Here is what I got for 9 crystals with the zinc-blende structure. The table lists their density, width of the top valence band and band gap, all calculated with PBEsol in the unnamed plane-wave code. Measured band gaps are usually larger than those from PBEsol.

| crystal | density (g/cm³) | top valence band width (eV) | band gap (eV) |
|---|---|---|---|
| KCl | 1.47 | 0.1 | 4.8 |
| BN | 3.52 | 6.6 | 4.3 |
| AlN | 3.25 | 2.7 | 3.2 |
| BeS | 2.41 | 3.4 | 2.9 |
| TlBr | 4.83 | 1.4 | 2.8 |
| ZnS | 4.21 | 2.9 | 2.1 |
| ScAs | 3.62 | 0.5 | 1.5 |
| AgI | 5.81 | 1.9 | 1.2 |
| AlSb | 4.23 | 2.7 | 1.1 |

In general, the band gap goes down as the density goes up. Where the density is higher, the band gap tends to be smaller. I'd point to BN and BeS as one exception. The density is 3.52 g/cm³ for BN and 2.41 g/cm³ for BeS, while the band gap is 4.3 eV for BN and 2.9 eV for BeS, so the band gap of BN is larger despite its higher density. TlBr and ScAs break the trend as well. TlBr has the higher density of the two (4.83 g/cm³ vs. 3.62 g/cm³), but its band gap of 2.8 eV is larger than the 1.5 eV I get for ScAs. Of all the entries, AgI comes out with the highest density (5.81 g/cm³), while the lowest density belongs to KCl (1.47 g/cm³).